The lattice parameter b, lattice parameter c and band gap in this table were calculated for 11 crystals of space group P1 that contain sulfur with PBE+D3(BJ). The calculations were run in GPAW 26.7.0.

| crystal | b (Å) | c (Å) | band gap (eV) |
|---|---|---|---|
| Mo3Se2S4 | 5.528 | 6.396 | 0.742 |
| NbWMoS6 | 5.562 | 6.145 | 0.000 |
| Si2Se3S | 5.755 | 6.257 | 1.676 |
| ZnCdAsPS6 | 6.121 | 6.769 | 1.687 |
| SeS | 6.214 | 6.278 | 1.061 |
| Se2S7 | 6.247 | 6.266 | 1.431 |
| Se5S4 | 6.358 | 6.367 | 0.957 |
| TaNbW2S8 | 6.463 | 6.473 | 0.000 |
| Se8S | 6.489 | 6.510 | 0.566 |
| SnSeS | 6.491 | 6.990 | 0.735 |
| ZrSn3Se3S5 | 7.431 | 7.445 | 0.401 |

ZrSn3Se3S5 shows the largest lattice parameter b in the table (7.431 Å), while the smallest belongs to Mo3Se2S4 (5.528 Å). In general, the lattice parameter c tends to be larger where the lattice parameter b is larger, though not in every case. Not every pair follows the pattern. For Se2S7 and Mo3Se2S4, the lattice parameters b are 6.247 Å and 5.528 Å, so Se2S7 has the larger lattice parameter b, yet the lattice parameters c are 6.266 Å and 6.396 Å, and the lattice parameter c of Se2S7 is the smaller one.